For this table I ran VASP 6.6.1 with HSE06 on 18 crystals that contain lanthanum and took their minimum direct gaps from the output. The atomic positions and cells were taken from a prior PBE relaxation. I added the mean atomic mass for comparison, but it comes straight from the formula rather than from the calculations.

```
crystal      structure  minimum direct gap (eV)  mean atomic mass (u)
La2LuScO6           Pm                      5.3                 59.37
La4S3N2           Pnnm                      2.5                 75.54
La2O3            P-3m1                      5.5                 65.16
LaClO           P4/nmm                      5.8                 63.45
LaFe2BiO6           R3                      3.3                 55.56
LaYGa2O6        P4/mmm                      4.6                 46.33
La3ScO6           Amm2                      5.3                 55.77
LaSc2BiO6          R32                      2.9                 53.38
La2MoO6            R-3                      3.7                 52.20
LiLaHf3PbO9       P3m1                      5.4                 68.83
La2LuYO6          P3m1                      5.2                 63.77
La3YO6              Pm                      5.5                 60.16
La2Si2O7         Fd-3m                      5.5                 40.54
La2TaAlO7         Cmmm                      2.0                 54.34
La2SiGeO7           Cm                      6.0                 44.59
NaLaSO          P4/nmm                      4.2                 52.49
La2WO6             R-3                      4.3                 61.96
LaCuO2            R-3m                      4.2                 58.61
```

The minimum direct gap ranges from 2.0 eV for La2TaAlO7 up to 6.0 eV for La2SiGeO7. In this table, minimum direct gap does not follow mean atomic mass in any consistent direction. I find almost equal mean atomic masses for LaFe2BiO6 and La3ScO6, 55.56 u and 55.77 u, yet the minimum direct gap is 3.3 eV for one and 5.3 eV for the other.